# Calculated volume per atom and minimum direct gap of crystals that contain antimony

This table gives calculated values of volume per atom and minimum direct gap for 18 crystals that contain antimony. The calculations were done with MS2 in GPAW.

| crystal | volume per atom (Å³) | minimum direct gap (eV) |
|---|---|---|
| Ga3SbAs2 (I-4m2) | 24.8 | 0.42 |
| GaSb (zinc blende) | 28.5 | 0.42 |
| Al2GaSbP2 (P3m1) | 23.3 | 0.48 |
| AuSbS2 (P3m1) | 25.9 | 0.62 |
| KSnSb (P6_3mc) | 36.2 | 0.68 |
| InAlSb2 (P3m1) | 31.7 | 0.81 |
| GaAlSb2 (P-4m2) | 28.9 | 0.90 |
| Al2SbAs (P3m1) | 26.0 | 0.91 |
| Na3Sb (Fm-3m) | 25.8 | 1.01 |
| InAlSb2 (P-4m2) | 31.6 | 1.05 |
| K3Sb (Fm-3m) | 37.7 | 1.29 |
| YNiSb (half-Heusler) | 20.7 | 1.29 |
| LuNiSb (half-Heusler) | 19.5 | 1.30 |
| VFeSb (half-Heusler) | 15.7 | 1.44 |
| AlSb (wurtzite) | 29.3 | 1.47 |
| CsK2Sb (Heusler) | 40.2 | 1.56 |
| TaFeSb (half-Heusler) | 16.9 | 1.58 |
| Al3SbAs2 (I-4m2) | 25.0 | 1.69 |

For these crystals, the volume per atom and the minimum direct gap do not appear to be related in any clear way. The 4 crystals that contain gallium have a mean minimum direct gap of 0.55 eV, while the rest have a mean of 1.19 eV. Two crystals can share nearly the same volume per atom and still differ in minimum direct gap: GaAlSb2 has 28.9 Å³ and 0.90 eV, while AlSb has 29.3 Å³ and 1.47 eV.